# Table of longitudinal speed of sound and shear modulus for crystals that contain zinc

Here are 16 crystals that contain zinc. For each I give the longitudinal speed of sound and shear modulus as I calculated them at the PET-OMat-S level with UPET.

| crystal | longitudinal speed of sound (km/s) | shear modulus (GPa) |
|---|---|---|
| ZnHgTeSe (Pmm2) | 3.176 | 17.75 |
| Sc3Zn (Cu3Au type) | 4.992 | 30.70 |
| Zn4SnS5 (R3m) | 4.877 | 29.10 |
| MgZnHgTe3 (P3m1) | 3.171 | 14.47 |
| La2ZnAu (P4/mmm) | 3.035 | 19.39 |
| ZnCd4Te2Se2S (Cm) | 3.497 | 16.59 |
| Zn5Cd2Te6S (R3m) | 3.447 | 17.44 |
| ZnAlSbSe (R3m) | 4.307 | 26.09 |
| Zn6TeSe5 (P3m1) | 4.083 | 24.92 |
| ZnFeB8 (C2/m) | 8.758 | 105.72 |
| MnZn2Cd3O6 (Cm) | 4.871 | 24.69 |
| Mn3ZnTe4 (P-43m) | 3.472 | 13.55 |
| MgZn2Hg2Te5 (I-4m2) | 3.098 | 15.64 |
| Zn4CdO5 (I-4m2) | 5.408 | 35.34 |
| ZnO (wurtzite) | 5.778 | 43.59 |
| ZnFeCo2 (P4/mmm) | 5.593 | 75.51 |

- I get the highest longitudinal speed of sound for ZnFeB8 (8.758 km/s) and the lowest longitudinal speed of sound for La2ZnAu (3.035 km/s).
- As far as I can see, shear modulus and longitudinal speed of sound tend to rise together here.
- La2ZnAu and Mn3ZnTe4 don't fit the trend. Although La2ZnAu has the higher shear modulus (19.39 GPa versus 13.55 GPa), its longitudinal speed of sound is lower: 3.035 km/s against 3.472 km/s.
- Split by whether they contain tellurium, the crystals give mean longitudinal speeds of sound of 3.421 km/s (those 7) and 5.291 km/s (the rest).